The maximum shift of a host atom and defect formation energy of 11 point defects in crystals that contain hafnium are collected here. Each value is the result of a calculation with SevenNet-l3i5+D3(BJ) in SevenNet 0.13.0.

| crystal | crystal structure | defect | max. shift of a host atom (Å) | defect formation energy (eV) |
|---|---|---|---|---|
| HfZnO3 | R32 | O interstitial, cell of 41 atoms | 0.707 | 1.444 |
| ZrHfTiGeO8 | I-4 | F interstitial, cell of 25 atoms | 0.619 | 0.808 |
| Zr3HfO8 | I-42m | Zr interstitial, cell of 25 atoms | 0.394 | 3.297 |
| HfSeS | – | S vacancy, sheet, cell of 35 atoms | 0.384 | 3.036 |
| HfO2 | I4_1/amd | Hf interstitial, cell of 31 atoms | 0.302 | 15.134 |
| Hf4TiSe10 | P-3m1 | Se vacancy (site 4 of 5), cell of 59 atoms | 0.274 | 2.413 |
| ZrHfSi2O8 | I-4m2 | O vacancy (site 1 of 2), cell of 35 atoms | 0.272 | 5.628 |
| ZrHf2TiO8 | P-42m | Ti interstitial, cell of 25 atoms | 0.151 | 2.006 |
| ZrHfSe3S | P3m1 | S vacancy, cell of 23 atoms | 0.129 | 3.497 |
| HfSnS4 | P-3m1 | S-on-Sn antisite, cell of 24 atoms | 0.127 | 3.487 |
| ZrHfS4 | P2/m | Hf-on-Zr antisite, cell of 24 atoms | 0.025 | −0.252 |

The defect formation energy is highest for the Hf interstitial in HfO2, at 15.134 eV, and lowest for the Hf-on-Zr antisite in ZrHfS4, at −0.252 eV. The defect formation energy does not follow the maximum shift of a host atom in any consistent way here.

These energies are for neutral defects. The pure elements serve as the source and sink of atoms.